Crystals that contain sulfur and their density, volume per atom and band gap

Below you'll find the density, volume per atom and band gap of 10 crystals that contain sulfur. Everything was calculated in GPAW 26.7.0 at the rSCAN level. The mean atomic mass is fixed by the formula alone and isn't an output of the calculations.

```
crystal           density (g/cm³)  volume per atom (Å³)  band gap (eV)  mean atomic mass (u)
NbS (NiAs type)               6.7                 15.49            0.0                  62.5
Fe2S3 (R-3c)                  5.0                 13.71            0.0                  41.6
AgGaS2 (I-42d)                4.6                 21.64            1.5                  60.4
CaCu2S2 (I4/mmm)              4.6                 16.71            1.3                  46.3
Be4Te3S (P-43m)               4.6                 20.37            2.2                  56.4
GaCuS2 (I-42d)                4.4                 18.73            1.2                  49.3
CuBS2 (I-42d)                 4.1                 14.06            2.0                  34.6
Mg2SeS (P4/mmm)               3.5                 19.03            2.8                  39.9
GeS2 (I-42d)                  3.2                 23.98            2.9                  45.6
LiAlS2 (I-42d)                2.1                 19.76            4.0                  24.5
```

The range of volume per atom runs from 13.71 Å³ for Fe2S3 up to 23.98 Å³ for GeS2. There's a general trend here: the larger the volume per atom, the larger the band gap, more or less. AgGaS2 and Mg2SeS don't follow the trend. The volume per atom of AgGaS2 is 21.64 Å³, that of Mg2SeS 19.03 Å³, yet AgGaS2 has the smaller band gap: 1.5 eV against 2.8 eV.